The table below lists the maximum atomic spin moment and distance to the site's neighbours of 11 hafnium-doped crystals, all calculated with r2SCAN+rVV10 in the unnamed code.

```
crystal    crystal structure                      defect  max. spin moment of an atom (μB)  mean distance to neighbours (Å)
ScVO4               I4_1/amd  Hf-doped, cell of 48 atoms                               0.1                           1.9263
NbVO5                     Cm  Hf-doped, cell of 28 atoms                               0.7                           2.0541
BiVO4                 I4_1/a  Hf-doped, cell of 24 atoms                               0.7                           2.2258
FeNi3             Cu3Au type  Hf-doped, cell of 32 atoms                               3.3                           2.5652
LaVO4                 P2_1/c  Hf-doped, cell of 24 atoms                               0.7                           1.9741
Sr3V2O8                 R-3m  Hf-doped, cell of 26 atoms                               0.2                           1.9116
YVO4                  I4_1/a  Hf-doped, cell of 24 atoms                               0.2                           1.9630
ZnTe             zinc blende  Hf-doped, cell of 32 atoms                               1.0                           2.7873
LiLa2FeO6                R-3  Hf-doped, cell of 40 atoms                               2.4                           2.4324
Co                       fcc  Hf-doped, cell of 27 atoms                               2.0                           2.5745
ScTaO4                  P2/c  Hf-doped, cell of 24 atoms                               0.1                           2.0865
```

Of all the crystals listed, Hf-doped ZnTe has the largest distance to the site's neighbours (2.7873 Å) and Hf-doped Sr3V2O8 the smallest distance to the site's neighbours (1.9116 Å). A larger maximum atomic spin moment generally goes with a larger distance to the site's neighbours here, although individual crystals may not follow it. The rule does not hold for every pair. Hf-doped FeNi3 has a larger maximum atomic spin moment than Hf-doped ZnTe (3.3 μB against 1.0 μB), yet a smaller distance to the site's neighbours (2.5652 Å against 2.7873 Å).